Outward shift of the neighbours, defect formation energy and maximum shift of a host atom of point defects in crystals that contain aluminium

I ran PBEsol calculations in Quantum ESPRESSO on 8 point defects in crystals that contain aluminium to get their outward shift of the neighbours, defect formation energy and maximum shift of a host atom. The table gives the results.

```
crystal	crystal structure	defect	mean outward shift of neighbours (Å)	defect formation energy (eV)	max. shift of a host atom (Å)
Ti2AlCu	Pmmm	Cu-on-Al antisite, cell of 32 atoms	-0.021	0.8	0.0
Al5Cu4Ir	P4/m	Al vacancy (8-fold site), cell of 29 atoms	-0.218	0.8	0.2
Al3InAs3P	Amm2	P-on-Al antisite (next to 4 As), cell of 32 atoms	0.048	2.5	0.1
Al3BAs2P2	P3m1	P vacancy (next to 4 Al), cell of 31 atoms	-0.195	3.7	0.3
MgAlGaO4	Imma	O vacancy (next to 2 Al, 1 Ga and 1 Mg), cell of 27 atoms	-0.054	6.1	0.4
AlGa4InN6	P3m1	Ga vacancy (site 4 of 4), cell of 35 atoms	0.211	7.6	0.3
YScAl4N6	Cm	Al vacancy (site 2 of 2), cell of 35 atoms	0.270	9.2	0.3
Al2GaN3	P3m1	Al vacancy (site 2 of 2), cell of 23 atoms	0.236	9.2	0.3
```

Mean defect formation energy: 8.7 eV over the 3 crystals that contain nitrogen, 2.8 eV over the rest. As a rule, a higher defect formation energy goes with a larger outward shift of the neighbours in this table. An exception I find is the P vacancy in Al3BAs2P2, whose defect formation energy (3.7 eV) is higher than that of the Cu-on-Al antisite in Ti2AlCu (0.8 eV) while its outward shift of the neighbours (-0.195 Å) is smaller than that of the Cu-on-Al antisite in Ti2AlCu (-0.021 Å). For the defect energies I assume neutral defects and atoms exchanged with the pure elements.